**Table of effective electron mass, minimum direct gap and effective hole mass for crystals that contain selenium**

The following table covers 9 crystals that contain selenium. Their effective electron mass, minimum direct gap and effective hole mass are not measured values but results of optB88-vdW calculations that I carried out with SIESTA. I took the structures from an earlier relaxation with r2SCAN+D3(BJ).

| crystal | electron mass (mₑ) | minimum direct gap (eV) | hole mass (mₑ) |
|---|---|---|---|
| HfSnSe2S2 (P3m1) | 0.4 | 1.33 | 0.32 |
| ZrSnSe2S2 (P3m1) | 0.4 | 1.28 | 0.32 |
| HfSeS (C2/m) | 0.6 | 0.85 | 0.30 |
| BiAsTeSe2 (R3m) | 0.3 | 0.61 | 0.30 |
| HfSeS (P2_1/m) | 0.7 | 0.94 | 0.29 |
| GaInSe2 (P3m1) | 0.1 | 0.52 | 0.20 |
| In3Se2S (Cm) | 0.1 | 0.51 | 0.18 |
| GaIn3Se3S (P3m1) | 0.1 | 0.51 | 0.18 |
| ScAsTeSe2 (R3m) | 0.3 | 0.41 | 0.16 |

Crystals with a larger minimum direct gap mostly have a larger effective hole mass as well. Compared with BiAsTeSe2, HfSeS (P2_1/m) has a larger minimum direct gap, 0.94 eV against 0.61 eV. Its effective hole mass, however, is smaller: 0.29 mₑ for HfSeS (P2_1/m) and 0.30 mₑ for BiAsTeSe2. Averaged over the 3 crystals that contain indium, the effective hole mass is 0.19 mₑ. For the rest of the table, the mean is 0.28 mₑ.